**Band gap and density of crystals that contain oxygen**

This update covers 10 crystals that contain oxygen, with the band gap and density of each calculated with LDA in VASP 6.6.1.

| crystal | structure | band gap (eV) | density (g/cm³) |
|---|---|---|---|
| CaCdO2 | P4/mmm | 0.4 | 5.97 |
| Sc2HfGeO7 | Cm | 4.5 | 5.25 |
| Ba2TiSi2O8 | P4bm | 4.0 | 4.56 |
| Li2Si2O5 | Ccc2 | 5.2 | 2.52 |
| VIrRu2O8 | Cmm2 | 0.0 | 7.91 |
| As2Se2O | P4/nmm | 0.0 | 5.97 |
| NaLaZr2O6 | Fm-3m | 2.7 | 5.40 |
| Rb2KTa3O9 | P3m1 | 2.0 | 7.83 |
| TiBiO3 | cubic perovskite | 0.0 | 8.59 |
| TaPb2BiO6 | R-3 | 1.9 | 10.31 |

As a rough rule here, the larger the band gap, the lower the density. A case that breaks the pattern is TaPb2BiO6 next to As2Se2O. Its band gap is larger, 1.9 eV compared with 0.0 eV, and still its density is higher, 10.31 g/cm³ compared with 5.97 g/cm³. None of the other crystals reaches the density of TaPb2BiO6, which is 10.31 g/cm³, and none goes below that of Li2Si2O5, which is 2.52 g/cm³.